### Longitudinal speed of sound and density of crystals of three elements

Calculated longitudinal speed of sound and density are given for 8 crystals of three elements. The calculations were done with MACE-MPA-0 in MACE 0.3.16.

| crystal | structure | longitudinal speed of sound (km/s) | density (g/cm³) |
|---|---|---|---|
| Al4AsP3 | P-43m | 7.5 | 2.69 |
| SrMgS2 | R-3m | 5.6 | 3.24 |
| TiNb3Al12 | Im-3m | 6.5 | 4.28 |
| MnAl2Ag | P4/mmm | 5.3 | 6.10 |
| ScPdSb | half-Heusler | 4.5 | 7.03 |
| TiTaAl2 | P4/mmm | 5.8 | 7.14 |
| Sr3Pt2O7 | C2/m | 5.0 | 7.54 |
| Hf2GaPt | Pmmm | 3.8 | 14.18 |

In most cases, a higher longitudinal speed of sound goes with a lower density. Exceptions may occur. Against this tendency, the density of TiTaAl2 (7.14 g/cm³) is higher than that of MnAl2Ag (6.10 g/cm³), although TiTaAl2 has a higher longitudinal speed of sound (5.8 km/s against 5.3 km/s). The density ranges from 2.69 g/cm³ for Al4AsP3 to 14.18 g/cm³ for Hf2GaPt.